Below are the calculated substitution energy, distance to the site's neighbours and change in volume per atom of 10 point defects in crystals that contain hafnium. All values come from MACE-MPA-0 calculations in MACE 0.3.16.

```
crystal,crystal structure,defect,substitution energy (eV),mean distance to neighbours (Å),change in volume (%)
Hf2SN2,P6_3/mmc,"O-doped, cell of 30 atoms",-2.133,2.1926,-0.20
HfCu2P2,P-3m1,"O-doped, cell of 30 atoms",-1.536,2.7487,1.52
HfN,NiAs type,"O-doped, cell of 48 atoms",-1.525,2.3224,0.06
HfZn2,cubic Laves,"Au-doped, cell of 24 atoms",-0.074,2.6505,1.01
HfRh3,Cu3Au type,"Ti-doped, cell of 32 atoms",0.577,2.7444,-0.87
HfC,rock salt,"Ti-doped, cell of 32 atoms",0.666,2.2831,-0.90
HfTiSi2,P2_1/m,"V-doped, cell of 32 atoms",0.861,2.6241,-1.48
ZrHf4N5,R-3m,"C-doped, cell of 30 atoms",1.046,2.2466,0.33
Hf2TiN3,Immm,"C-doped, cell of 30 atoms",1.224,2.1856,0.27
HfTi2C3,P-3m1,"Na-doped, cell of 24 atoms",6.352,2.3652,0.33
```

The change in volume per atom ranges from -1.48 % for V-doped HfTiSi2 to 1.52 % for O-doped HfCu2P2. No clear link between the change in volume per atom and the distance to the site's neighbours is apparent in these data. All defects are treated as neutral. Their energies are given for atoms exchanged with the pure elements.